## Properties of crystals that contain nitrogen: band gaps

The table lists the band gaps of 8 crystals that contain nitrogen, as calculated with r2SCAN in Quantum ESPRESSO. Structural relaxation had been carried out separately, with PBE, prior to these calculations. The mean atomic mass was obtained from the formula, not from the calculations.

| crystal | mean atomic mass (u) | band gap (eV) |
|---|---|---|
| TaNb3N4 (Pmm2) | 64 | 0.592 |
| NbMoN2 (P-3m1) | 54 | 0.000 |
| MoN (rock salt) | 55 | 0.000 |
| TiMoN2 (P-6m2) | 43 | 0.000 |
| Si3N4 (P31c) | 20 | 5.240 |
| AlN (NiAs type) | 20 | 5.394 |
| HfMo2N3 (P-3m1) | 69 | 0.000 |
| Si3N4 (P6_3/m) | 20 | 4.884 |

The 4 crystals that contain molybdenum have a mean band gap of 0.000 eV, against 4.027 eV for the remaining crystals. In general, the band gap is smaller where the mean atomic mass is higher. Not all crystals follow this pattern. For TaNb3N4, the mean atomic mass is 64 u and thus higher than the 43 u of TiMoN2, while the band gap of TaNb3N4 (0.592 eV) is larger than that of TiMoN2 (0.000 eV).